This table lists the volume per atom and lattice parameter b of 10 crystals of space group P1 that contain carbon, as calculated with PBEsol in the unnamed plane-wave code.

```
crystal,volume per atom (Å³),b (Å)
B3P2C6N,7.409,4.7801
TiTaNbCN2,11.107,5.2200
HfTa2Nb2C5,11.194,5.4813
SiSnC8,8.162,5.5890
Si6GeSnC4,13.516,5.6552
Si6GeSn2C3,17.274,6.2509
Si4SnC,18.024,6.4091
Si3GeSnC,18.621,6.4919
Si8Ge2SnC,19.331,6.5539
Si6Ge3Sn2C,20.515,6.6991
```

As a rule, a larger volume per atom goes with a larger lattice parameter b in this table, though not in every case. Not every pair follows this. For TiTaNbCN2, the volume per atom is larger than for SiSnC8 (11.107 Å³ against 8.162 Å³), but the lattice parameter b is smaller (5.2200 Å against 5.5890 Å). With 6.6991 Å, Si6Ge3Sn2C has the largest lattice parameter b listed, while B3P2C6N has the smallest at 4.7801 Å.